**A table of formation energy, density of states near the Fermi level and Fermi velocity for crystals that contain mercury**

The table below lists the formation energy, density of states near the Fermi level and Fermi velocity of 8 crystals that contain mercury, all calculated with PBE+D3(BJ) in GPAW.

| crystal | structure | formation energy (eV/atom) | DOS within 0.2 eV of the Fermi level (states/eV per atom) | mean Fermi velocity (×10⁵ m/s) |
|---|---|---|---|---|
| InHgSeS | P-6m2 | −0.27 | 0.27 | 7.54 |
| CdHgSbF | P-6m2 | −0.55 | 0.19 | 6.10 |
| CdHgAsF | P-6m2 | −0.62 | 0.16 | 6.10 |
| CdHgBiF | P-6m2 | −0.46 | 0.23 | 6.03 |
| HgSiN2 | P-6m2 | 1.18 | 0.44 | 4.13 |
| CdHgAsCl | P3m1 | −0.27 | 0.16 | 3.63 |
| HgSiSeC | R3m | 0.68 | 0.35 | 3.46 |
| CuHgBr2 | P-4m2 | −0.08 | 0.60 | 2.47 |

One trend stands out: when the formation energy is higher, the density of states near the Fermi level is in most cases higher too. Exceptions do occur, such as CdHgAsCl compared with CdHgSbF. With −0.27 eV/atom against −0.55 eV/atom, CdHgAsCl has the higher formation energy, but its density of states near the Fermi level (0.16 states/eV per atom) is lower than that of CdHgSbF (0.19 states/eV per atom). The 4 crystals that contain cadmium have a mean formation energy of −0.48 eV/atom. For the others, the mean is 0.38 eV/atom.